# Elastic constant C11, longitudinal speed of sound and mean nearest-neighbour distance for crystals that contain vanadium

For 9 crystals that contain vanadium we ran PET-MAD-S 1.6 calculations in UPET. The table shows the resulting elastic constant C11, longitudinal speed of sound and mean nearest-neighbour distance.

| crystal | structure | C11 (GPa) | longitudinal speed of sound (km/s) | mean nearest-neighbour distance (Å) |
|---|---|---|---|---|
| TaV6 | I4/mmm | 205.30 | 4.63 | 2.62 |
| VInPb2O6 | P4/mmm | 257.50 | 5.04 | 2.10 |
| TaV2 | cubic Laves | 293.13 | 5.13 | 2.65 |
| V2Pb2O7 | Fd-3m | 241.16 | 5.38 | 1.99 |
| TiV2H4 | I4_1/a | 253.23 | 6.49 | 1.81 |
| HfVN2 | P-6m2 | 525.48 | 7.01 | 2.14 |
| TaV2CN2 | P3m1 | 585.51 | 7.93 | 2.11 |
| V2WCN2 | P3m1 | 592.38 | 7.94 | 2.10 |
| Sr2VAlO6 | Fm-3m | 317.10 | 8.16 | 2.05 |

Crystals with a higher elastic constant C11 tend to have a higher longitudinal speed of sound as well, though not in every case. The tendency does not hold for VInPb2O6 and V2Pb2O7. The elastic constant C11 of VInPb2O6 is 257.50 GPa and that of V2Pb2O7 is 241.16 GPa, but the longitudinal speed of sound of VInPb2O6 (5.04 km/s) is lower than that of V2Pb2O7 (5.38 km/s). VInPb2O6 and TiV2H4 almost match in elastic constant C11, at 257.50 GPa and 253.23 GPa, but differ clearly in longitudinal speed of sound, at 5.04 km/s and 6.49 km/s.